## Results for crystals that contain aluminium: elastic constant C12, shear modulus, elastic constant C11 and mean nearest-neighbour distance

Below are 6 crystals that contain aluminium. Their elastic constant C12, shear modulus, elastic constant C11 and mean nearest-neighbour distance come from calculations with HSE12s, run in the unnamed plane-wave code.

```
crystal              C12 (GPa)  shear modulus (GPa)  C11 (GPa)  mean nearest-neighbour distance (Å)
Al2NiPt (Heusler)          175                 52.2      214.1                                 2.57
Al2NiAg (Heusler)          122                 43.8      161.4                                 2.62
AlGaAu2O4 (R-3m)           108                 73.3      304.5                                 1.98
Al4Co2AgRu (I4/mmm)        100                112.2      331.2                                 2.46
AlGaAg2O4 (R-3m)            96                 56.4      291.9                                 1.99
AlGaCu2O4 (R-3m)            92                 73.1      296.1                                 1.87
```

Sorting the rows by mean nearest-neighbour distance reveals a pattern. Crystals whose mean nearest-neighbour distance is larger tend to have an elastic constant C12 that is higher, though not in every case. Not every pair fits. Compare Al2NiAg (mean nearest-neighbour distance 2.62 Å, elastic constant C12 122 GPa) with Al2NiPt (mean nearest-neighbour distance 2.57 Å, elastic constant C12 175 GPa). The mean nearest-neighbour distance is larger for Al2NiAg, and yet the elastic constant C12 is lower. The elastic constant C12 is highest for Al2NiPt (175 GPa) and lowest for AlGaCu2O4 (92 GPa).